**Comparing change in volume per atom and substitution energy among point defects in crystals that contain copper**

We begin with a table of 16 point defects in crystals that contain copper. It shows the change in volume per atom and substitution energy of each crystal, calculated in the unnamed plane-wave code with r2SCAN.

| crystal | crystal structure | defect | change in volume (%) | substitution energy (eV) |
|---|---|---|---|---|
| InCuO2 | R-3m | P-doped, cell of 28 atoms | 4.623 | 4.820 |
| CoCu2SnS4 | I-42m | Sb-doped, cell of 32 atoms | 4.164 | 2.598 |
| La2CuO4 | I4/mmm | Se-doped, cell of 35 atoms | 4.099 | 5.665 |
| SrCuO2 | P4/mmm | Te-doped, cell of 32 atoms | 3.132 | 0.434 |
| NaCu2 | cubic Laves | La-doped, cell of 24 atoms | 2.846 | -0.749 |
| ZnCu2SiS4 | Pmn2_1 | In-doped, cell of 32 atoms | 2.720 | 1.687 |
| Cu3AsSe4 | I-42m | I-doped, cell of 32 atoms | 2.165 | 0.338 |
| BaCu4As2 | R-3m | Sn-doped, cell of 28 atoms | 2.023 | 0.974 |
| GaCd2CuS4 | I-42m | Ag-doped, cell of 40 atoms | 1.444 | 0.167 |
| InCuSe2 | I-42d | Te-doped, cell of 32 atoms | 1.107 | 2.998 |
| Al5FeCu4 | P4/mmm | Ru-doped, cell of 40 atoms | 0.916 | -1.250 |
| CuPt7 | Fm-3m | Au-doped, cell of 32 atoms | 0.484 | 0.538 |
| Cu2ZnSnS4 | I-42m | Pt-doped, cell of 32 atoms | 0.175 | 2.429 |
| InCuTe2 | I-42d | Si-doped, cell of 32 atoms | -0.913 | 2.025 |
| SrCu2Sb2 | Cmme | Si-doped, cell of 30 atoms | -1.779 | 0.595 |
| Cu2ZnSnSe4 | I-4 | B-doped, cell of 32 atoms | -4.619 | 1.404 |

Of the crystals in the table, P-doped InCuO2 has the largest change in volume per atom, 4.623 %, and B-doped Cu2ZnSnSe4 has the smallest, -4.619 %. Knowing the change in volume per atom of a crystal in this table does not allow a reliable guess at its substitution energy. Although Sb-doped CoCu2SnS4 and Se-doped La2CuO4 have almost equal change in volume per atom, 4.164 % and 4.099 %, their values of substitution energy are clearly different, 2.598 eV and 5.665 eV. If we separate the 3 crystals that contain oxygen from the rest, we find an average change in volume per atom of 3.951 % for this group and 0.826 % for the remaining crystals. The defect energies below are for neutral defects, with atoms exchanged with the pure elements.